We ran LDA calculations in CP2K for 8 crystals that contain cadmium, and the table shows the resulting bulk modulus, formation energy and band gap.

```
crystal     structure  bulk modulus (GPa)  formation energy (eV/atom)  band gap (eV)
ZnCdSeS          Pmm2               68.49                      −0.683            0.8
Cd4TeSe2S        Pmmm               73.69                      −0.417            0.0
CdBiO3             R3              116.93                      −1.088            0.7
GaCd2AgSe4      I-42m               60.91                      −0.465            0.2
Cd2HgTe2Se       P3m1               48.17                      −0.322            0.0
CdPbSeS           R3m               65.96                      −0.473            0.4
Cd2BiSbO6          R3              123.99                      −1.298            1.5
HgCdTe2          P3m1               45.30                      −0.251            0.0
```

Of the crystals in the table, 3 contain tellurium. Their mean band gap is 0.0 eV, while the rest average 0.7 eV. As a rule of thumb for this set, the higher the formation energy, the smaller the band gap, with some exceptions. An example that goes the other way: the formation energy of ZnCdSeS (−0.683 eV/atom) is higher than that of CdBiO3 (−1.088 eV/atom), and still ZnCdSeS has a larger band gap, 0.8 eV compared with 0.7 eV. The calculations do not tell us which of these crystals can be made, and a few of them have only been studied on paper.